**Calculated band gaps of crystals that contain hafnium**

For 15 crystals that contain hafnium, the table gives band gaps as calculated with r2SCAN+D3(BJ)-ATM in the unnamed plane-wave code. All structures come from an earlier relaxation with PBE, a different method. Mean atomic masses are taken from the formula and are not results of the calculations.

```
crystal     structure  band gap (eV)  mean atomic mass (u)
Hf3TiN2            Cc           0.00                101.89
Hf3MoN2            Cc           0.00                109.91
Hf3RuN2            Cc           0.00                110.76
Rb2HfI5Cl        I4mm           2.46                113.26
Rb2HfI6         Fm-3m           2.50                123.43
ZrHf2N4            Pm           2.57                 72.03
Zr2HfTiO8        Pmm2           2.65                 44.73
Rb2HfI3Cl3       Fmm2           2.75                 92.94
ZrHfTi2O8       P-4m2           2.75                 41.12
HfTi3O8         P-4m2           2.77                 37.51
Rb2HfI2Cl4     I4/mmm           3.53                 82.78
HfTiO4           P2/c           3.56                 48.39
HfTiO4           C2/m           3.59                 48.39
Rb2HfCl6        Fm-3m           4.63                 62.46
Zr3HfO8         P-4m2           4.66                 48.35
```

A mean band gap of 0.64 eV belongs to the 4 crystals that contain nitrogen. For the remaining crystals it is 3.26 eV. The mean atomic mass and the band gap tend to move in opposite directions: a crystal whose mean atomic mass is higher usually has a smaller band gap. Against the trend, the band gap of Rb2HfCl6 (4.63 eV) is larger than that of ZrHfTi2O8 (2.75 eV), even though the mean atomic mass of Rb2HfCl6 is higher, 62.46 u against 41.12 u.

As with any calculation of this kind, there is no indication of whether all these crystals can be made. Some exist only on paper.